This table brings together 9 crystals of space group I4/mmm and reports their net spin moments per atom, which we compute with HSE06 in the unnamed code. All calculations start from structures that PBEsol had already relaxed. The calculations play no part in the mean atomic mass, which the formula already gives.

\begin{tabular}{lrr}
\hline
crystal & net moment per atom (μB) & mean atomic mass (u) \\
\hline
Sr2CoCu2S2O2 & 0.33 & 50.82 \\
Sr2VO4 & 0.14 & 41.45 \\
Gd2CuO4 & 2.00 & 63.15 \\
CoCu8 & 0.21 & 63.03 \\
Ba2CoAg2Se2O2 & 0.33 & 82.14 \\
BaMn2P2 & 0.00 & 61.83 \\
BaMn2As2 & 0.00 & 79.41 \\
NiPt2 & 0.57 & 149.62 \\
BaMn2Sb2 & 0.00 & 98.15 \\
\hline
\end{tabular}

In this set, the net spin moment per atom does not follow the mean atomic mass in any recognizable way. The 3 crystals that contain copper have a mean net spin moment per atom of 0.85 μB, the others one of 0.17 μB.